## Substitution energy and gap between filled and empty levels of phosphorus-doped crystals that contain arsenic

For 8 phosphorus-doped crystals that contain arsenic, substitution energy and gap between filled and empty levels were computed at the PBEsol level with Quantum ESPRESSO 7.5, as listed below.

\begin{tabular}{lrrrr}
\hline
crystal & crystal structure & defect & substitution energy (eV) & gap between filled and empty levels (eV) \\
\hline
Na3AsSe3 & P2\_13 & P-doped, cell of 28 atoms & 0.075 & 1.839 \\
Al2Ga2SbAs3 & C2 & P-doped, cell of 32 atoms & -0.200 & 0.769 \\
AlGa2SbAs2 & Pmn2\_1 & P-doped, cell of 24 atoms & -0.571 & 0.416 \\
GaIn2As3 & I-4m2 & P-doped, cell of 30 atoms & -0.032 & 0.025 \\
Al2Ga3SbAs4 & R3m & P-doped, cell of 30 atoms & -0.107 & 0.000 \\
GaInAs2 & R3m & P-doped, cell of 28 atoms & -0.120 & 0.000 \\
SbAsTe2S & R3m & P-doped, cell of 35 atoms & 0.609 & 0.000 \\
GaIn2Sb2As & Pmn2\_1 & P-doped, cell of 24 atoms & 0.028 & 0.000 \\
\hline
\end{tabular}

Of all entries, P-doped SbAsTe2S reaches the highest substitution energy (0.609 eV), while P-doped AlGa2SbAs2 has the lowest (-0.571 eV). The substitution energy and the gap between filled and empty levels do not follow each other in any clear way here. The 3 crystals that contain aluminium have a mean substitution energy of -0.293 eV, the others one of 0.112 eV. These are neutral defects, and their energies use the pure elements as the source and sink of atoms.